Below you will find 6 crystals of three elements. Their maximum atomic spin moments were calculated with r2SCAN, and GPAW was the program used. These calculations start from structures that had already been relaxed with PBEsol. Only the mean atomic mass is not calculated here. It is simply derived from the formula of each crystal.

```
crystal	structure	max. spin moment of an atom (μB)	mean atomic mass (u)
KFeTe2	C2/c	3.113	87.54
AlCuRu	Imma	0.889	63.87
Co3Sn2S2	R-3m	0.427	68.33
AlFeO3	R3c	4.080	26.16
MnZnS2	Cm	4.121	46.11
MnSnO3	R-3	4.421	44.33
```

Among these crystals, MnSnO3 has the largest maximum atomic spin moment (4.421 μB). The smallest value, 0.427 μB, is found for Co3Sn2S2. As a general pattern, the mean atomic mass tends to be lower where the maximum atomic spin moment is larger. Some crystals may not follow it. Looking closely, KFeTe2 and AlCuRu do not fit the pattern. The maximum atomic spin moment is 3.113 μB for KFeTe2 and 0.889 μB for AlCuRu, while the mean atomic mass is 87.54 u for KFeTe2 and 63.87 u for AlCuRu, so the mean atomic mass of KFeTe2 is higher.